Calculated formation energy, elastic constant C44 and band gap, crystals that contain tellurium

10 crystals that contain tellurium, each with its formation energy, elastic constant C44 and band gap. The numbers come from my rev-vdW-DF2 calculations in CP2K.

| crystal | structure | formation energy (eV/atom) | C44 (GPa) | band gap (eV) |
|---|---|---|---|---|
| Hf3TiTe8 | R-3m | −0.82 | 6.0 | 0.00 |
| Ga2Te2Se | R-3m | −0.29 | 8.3 | 0.00 |
| Hg5Te4Se | I4/mmm | −0.12 | 13.4 | 0.00 |
| TaWTe4 | P-6m2 | −0.12 | 14.2 | 0.00 |
| Cd5Te4Se | I4/mmm | −0.39 | 17.7 | 0.00 |
| BaAl2Te4 | I422 | −0.96 | 19.3 | 1.67 |
| SrAl2Te4 | I422 | −0.90 | 20.9 | 1.57 |
| Ca3Te2Se | P-6m2 | −1.77 | 24.3 | 1.56 |
| ScGeBiTe4 | R3m | −0.56 | 25.1 | 0.72 |
| Bi2TeS2 | R-3m | −0.35 | 28.9 | 0.90 |

- Where the elastic constant C44 is higher, the band gap is mostly larger as well.
- ScGeBiTe4 and BaAl2Te4 go against this. ScGeBiTe4 has the higher elastic constant C44 (25.1 GPa against 19.3 GPa), yet its band gap is smaller: 0.72 eV against 1.67 eV.
- A further case is Bi2TeS2 and SrAl2Te4. Bi2TeS2 has a higher elastic constant C44 than SrAl2Te4 (28.9 GPa vs. 20.9 GPa), while its band gap is smaller (0.90 eV vs. 1.57 eV).
- The elastic constant C44 ranges from 6.0 GPa for Hf3TiTe8 to 28.9 GPa for Bi2TeS2.